Crystals of four elements: degree of spin polarisation near the Fermi level, density of states near the Fermi level and net spin moment per atom

PBEsol calculations in VASP give the degree of spin polarisation near the Fermi level, density of states near the Fermi level and net spin moment per atom of the 17 crystals of four elements listed here.

| crystal | degree of spin polarisation (%) | DOS within 0.2 eV of the Fermi level (states/eV per atom) | net moment per atom (μB) |
|---|---|---|---|
| Eu2HgTe2Se (I4/mmm) | 93.75 | 2.5 | 2.23 |
| FeCo2Ni4Ag (Pmm2) | 66.84 | 1.0 | 1.01 |
| MnCoPdPt5 (Pmm2) | 2.95 | 1.2 | 0.80 |
| ScMn2InO6 (P-3m1) | 31.49 | 0.1 | 0.74 |
| ZrCr2CN2 (I4mm) | 22.21 | 0.5 | 0.58 |
| CrPb2TeSe2 (P3m1) | 4.18 | 0.3 | 0.53 |
| In2Co3Cu3Bi2 (Pmm2) | 34.29 | 0.5 | 0.25 |
| Li2VCoS4 (C2/m) | 73.54 | 0.4 | 0.25 |
| Co3Pd2RuSi3 (Amm2) | 30.20 | 0.9 | 0.23 |
| Sr2MnAlO6 (P4/mmm) | 63.23 | 0.6 | 0.23 |
| Cu2SiSnO6 (R3) | 99.62 | 0.6 | 0.20 |
| ZrRuPb2O6 (Fm-3m) | 73.41 | 0.3 | 0.20 |
| KVAg2F6 (Fm-3m) | 90.42 | 0.8 | 0.16 |
| LiLaRu2O6 (Imm2) | 4.65 | 0.8 | 0.11 |
| ZrHfVO6 (P3m1) | 100.00 | 0.3 | 0.11 |
| ZrVCo4Si4 (C2/m) | 6.03 | 0.6 | 0.04 |
| BaNbFe2O6 (R3) | 21.46 | 0.7 | 0.01 |

Here the density of states near the Fermi level says little about the net spin moment per atom. Of all entries, Eu2HgTe2Se has the highest density of states near the Fermi level (2.5 states/eV per atom) and ScMn2InO6 the lowest (0.1 states/eV per atom).